### How point defects in crystals that contain silicon compare in maximum atomic spin moment and maximum gap near the Fermi level

None of the numbers below were measured. The maximum atomic spin moment and maximum gap near the Fermi level of these 12 point defects in crystals that contain silicon were calculated with r2SCAN+rVV10 in VASP. Before these calculations, the structures had been relaxed with PBEsol.

```
crystal,crystal structure,defect,max. spin moment of an atom (μB),max. gap near the Fermi level (eV)
ZnCdSiO4,I2_12_12_1,"Cd vacancy, cell of 27 atoms",0.2,2.671
SiGeN2O,Cm,"Ge vacancy, cell of 29 atoms",0.8,2.362
Si3N4,P6_3/m,"C-doped, cell of 42 atoms",0.4,2.790
La2Ti2SiO9,C2/m,"Ti vacancy (site 1 of 2), cell of 27 atoms",0.6,2.280
ZrHfSi2O8,I-4m2,"Si vacancy (site 1 of 2), cell of 35 atoms",0.8,3.669
Si3Ge3N8,P-6,"Sb-doped, cell of 28 atoms",0.2,1.871
Si5GeN8,I-4,"N vacancy (next to 1 Ge and 2 Si), cell of 27 atoms",0.2,1.255
Mg2SiO4,spinel,"Ga-doped, cell of 28 atoms",0.1,5.140
Zr2SiGeO8,I-4,"Zr vacancy (site 2 of 2), cell of 23 atoms",0.7,3.120
CaSiO3,P-1,"In-doped, cell of 30 atoms",0.2,4.316
TiSiO4,P321,"Ga-doped, cell of 36 atoms",0.1,3.910
TiSi2O6,C2,"Nb-doped, cell of 36 atoms",0.8,4.337
```

Of all the crystals here, Ga-doped Mg2SiO4 has the largest maximum gap near the Fermi level (5.140 eV) and the N vacancy in Si5GeN8 the smallest (1.255 eV). Whatever the maximum gap near the Fermi level, the maximum atomic spin moment seems to go its own way in this table. Take In-doped CaSiO3 and Nb-doped TiSi2O6. Their maximum gaps near the Fermi level are almost equal, at 4.316 eV and 4.337 eV, while their maximum atomic spin moments, at 0.2 μB and 0.8 μB, are clearly different. Averaged over the 4 crystals that contain nitrogen, the maximum gap near the Fermi level is 2.070 eV. Averaged over all the others, it is 3.680 eV.